**Calculated bulk modulus and mean nearest-neighbour distance for crystals that contain vanadium**

The table covers 12 crystals that contain vanadium. Its columns give the bulk modulus and mean nearest-neighbour distance, computed with PET-OMat-S in UPET. One column is different: the mean atomic mass is taken from the formula, not from the calculations.

```
crystal               bulk modulus (GPa)  mean atomic mass (u)  mean nearest-neighbour distance (Å)
VRuSb (half-Heusler)                 156                 91.26                               2.6163
VRu4Ge (P-6)                         186                 87.98                               2.4476
Ta5VC3N3 (Imm2)                      281                 86.15                               2.0732
HfVSi (half-Heusler)                  80                 85.84                               2.6467
SrVAs2 (I4/mmm)                       64                 72.10                               2.7495
V2SnPbH2 (Pmm2)                       79                 71.64                               2.2089
V3Ga2WC2 (P3m1)                      175                 62.52                               2.2057
V2NiRuSi2 (R3m)                      162                 52.97                               2.3989
VCr (CsCl type)                      206                 51.47                               2.5240
TiV2WN4 (Pmm2)                       331                 48.70                               2.1063
ZrTiVSi3 (Amm2)                      130                 45.71                               2.6393
Ti5VC6 (C2/m)                        254                 30.20                               2.1362
```

The bulk modulus ranges from 64 GPa for SrVAs2 to 331 GPa for TiV2WN4. Here bulk modulus and mean nearest-neighbour distance mostly move in opposite directions. A higher bulk modulus usually comes with a smaller mean nearest-neighbour distance. VRuSb is an exception. Its bulk modulus is higher than that of V2SnPbH2 (156 GPa against 79 GPa). Yet its mean nearest-neighbour distance is larger: 2.6163 Å against 2.2089 Å. Another counter-example is VCr compared with V3Ga2WC2. The higher bulk modulus belongs to VCr, with 206 GPa against 175 GPa. Even so, VCr has a mean nearest-neighbour distance of 2.5240 Å, which is larger than the 2.2057 Å of V3Ga2WC2. 3 crystals in the table contain titanium. Their mean bulk modulus is 238 GPa. The rest average 154 GPa.